The following 12 crystals that contain aluminium are shown with minimum direct gap and volume per atom. The calculations used PBEsol and were run in Quantum ESPRESSO.

```
crystal	minimum direct gap (eV)	volume per atom (Å³)
ScAlIn2N4 (Pm)	1.0	13.8
Al3InSb2As2 (Pmm2)	0.4	27.1
MgAlGa3CdSe8 (R3m)	0.7	22.8
NaAlO2 (R-3m)	4.9	9.5
CaHfAl2O6 (I-42m)	3.2	9.7
AlGa2P2N (Imm2)	0.4	16.6
InAlN2 (Cmmm)	1.8	10.5
ScAl2InSb4 (Pmm2)	0.8	31.8
AlN (P6_3/mmc)	3.3	9.8
LiMgAlF6 (P312)	7.6	9.9
AlInCu2S4 (I-4)	0.8	19.3
LaTiAlPbO6 (F-43m)	2.8	11.4
```

The volume per atom is largest for ScAl2InSb4 (31.8 Å³) and smallest for NaAlO2 (9.5 Å³). Where the volume per atom is larger, the minimum direct gap is mostly smaller. This does not hold for ScAl2InSb4 and AlGa2P2N. ScAl2InSb4 has the larger volume per atom of the two, 31.8 Å³ against 16.6 Å³. Its minimum direct gap of 0.8 eV is larger than the 0.4 eV of AlGa2P2N.